Calculations with PBEsol in VASP gave the mean nearest-neighbour distance, density of states near the Fermi level, formation energy and density for 14 crystals that contain ruthenium, which are tabulated below.

| crystal | mean nearest-neighbour distance (Å) | DOS within 0.2 eV of the Fermi level (states/eV per atom) | formation energy (eV/atom) | density (g/cm³) |
|---|---|---|---|---|
| V2RuBiO6 (R3) | 1.98 | 0.9 | -1.6103 | 7.72 |
| Ca2HfRuO6 (I4/m) | 2.07 | 0.3 | -2.6702 | 6.31 |
| BaCaRu2O6 (Pm) | 2.09 | 0.5 | -1.8247 | 6.48 |
| HfTiNbRuN4 (P2/m) | 2.15 | 0.7 | -1.1237 | 9.63 |
| Ru2P (P-62m) | 2.27 | 0.9 | -0.4066 | 9.95 |
| NiPd2RuGe2 (P-6m2) | 2.49 | 0.6 | -0.2787 | 10.51 |
| TaNbCo5Ru (Pmm2) | 2.54 | 1.0 | -0.2192 | 11.56 |
| LaRu2Si2 (I4/mmm) | 2.55 | 0.4 | -0.8955 | 7.60 |
| NiRu3 (P-6m2) | 2.57 | 1.0 | 0.0688 | 11.79 |
| Ni2PtRu3 (Cmmm) | 2.57 | 1.6 | 0.1484 | 13.38 |
| NbRu (NiAs type) | 2.60 | 0.8 | 0.2045 | 9.32 |
| Ta2Co3NiRu2 (C2/m) | 2.61 | 1.0 | -0.2233 | 13.13 |
| AgRu (CsCl type) | 2.69 | 1.4 | 0.8957 | 11.63 |
| Ta3AlRu2 (P4/mmm) | 2.73 | 0.7 | -0.2311 | 13.36 |

The data showed a general tendency for the mean nearest-neighbour distance to be larger where the formation energy was higher. The comparison of Ni2PtRu3 with Ta3AlRu2 ran counter to this: a formation energy of 0.1484 eV/atom against -0.2311 eV/atom came with a mean nearest-neighbour distance of 2.57 Å against 2.73 Å, so the mean nearest-neighbour distance of Ni2PtRu3 was smaller. It should be kept in mind that such calculations did not determine whether each of these crystals can be made, as some are purely hypothetical.